Calculated band gaps of crystals of space group Cmc2_1

To get a feel for how such data can be read, we start from a table of 8 crystals of space group Cmc2_1. Their band gaps were calculated with HSE06@PBE in GPAW 26.7.0. For these calculations we started from crystal structures that had been relaxed with PBE+D3(BJ). The mean atomic mass in the table is not a result of the calculations. It follows directly from the chemical formula.

| crystal | band gap (eV) | mean atomic mass (u) |
|---|---|---|
| In2Te5 | 1.1 | 123.95 |
| AlHO2 | 7.2 | 15.00 |
| SiP | 1.6 | 29.53 |
| H2O | 7.3 | 6.00 |
| AsH4F | 5.9 | 16.33 |
| SnO | 1.9 | 67.35 |
| HfGeTe4 | 0.6 | 126.92 |
| BrF3 | 3.8 | 34.22 |

If we sort the table by band gap, H2O comes out on top with 7.3 eV, and HfGeTe4 sits at the bottom with 0.6 eV. In most cases, the crystal with the higher mean atomic mass of a pair is also the one whose band gap is smaller, so one property tends to fall as the other rises. The comparison of SnO with SiP goes against the trend. Although SnO has the higher mean atomic mass of the two, 67.35 u rather than 29.53 u, its band gap is larger: 1.9 eV against 1.6 eV. Among the crystals listed, 3 contain hydrogen. Their band gap averages 6.8 eV, compared with 1.8 eV for the others.